Calculations with MACE-MPA-0 in MACE gave the density and mean nearest-neighbour distance of the 10 crystals that contain sulfur in this table.

```json
[
  {"crystal": "Ag2GeS3 (Cmc2_1)", "density (g/cm³)": 4.59, "mean nearest-neighbour distance (Å)": 2.3386},
  {"crystal": "ZnHgS2 (Pmc2_1)", "density (g/cm³)": 5.87, "mean nearest-neighbour distance (Å)": 2.4178},
  {"crystal": "LaBiS3 (P3m1)", "density (g/cm³)": 5.61, "mean nearest-neighbour distance (Å)": 2.8249},
  {"crystal": "Li4SeS (P4/mmm)", "density (g/cm³)": 2.25, "mean nearest-neighbour distance (Å)": 2.5312},
  {"crystal": "AlAgS2 (P3m1)", "density (g/cm³)": 4.38, "mean nearest-neighbour distance (Å)": 2.4289},
  {"crystal": "CdHg3Te2S2 (P4/mmm)", "density (g/cm³)": 8.29, "mean nearest-neighbour distance (Å)": 2.8536},
  {"crystal": "MgCdSeS (R3m)", "density (g/cm³)": 3.86, "mean nearest-neighbour distance (Å)": 2.5631},
  {"crystal": "Ti5Se3S (Cm)", "density (g/cm³)": 5.24, "mean nearest-neighbour distance (Å)": 2.5398},
  {"crystal": "Ba3Zr2S7 (I4/mmm)", "density (g/cm³)": 4.18, "mean nearest-neighbour distance (Å)": 2.7057},
  {"crystal": "MgPbS2 (P-4m2)", "density (g/cm³)": 4.19, "mean nearest-neighbour distance (Å)": 2.5940}
]
```

The highest density belongs to CdHg3Te2S2, at 8.29 g/cm³, and the lowest density to Li4SeS, at 2.25 g/cm³. Here the density does not follow the mean nearest-neighbour distance in any clear pattern. With almost equal mean nearest-neighbour distance, 2.5312 Å for Li4SeS and 2.5398 Å for Ti5Se3S, the two still differ clearly in density, 2.25 g/cm³ against 5.24 g/cm³. Averaged over the 3 crystals that contain selenium, the density is 3.78 g/cm³, against 5.30 g/cm³ for the others.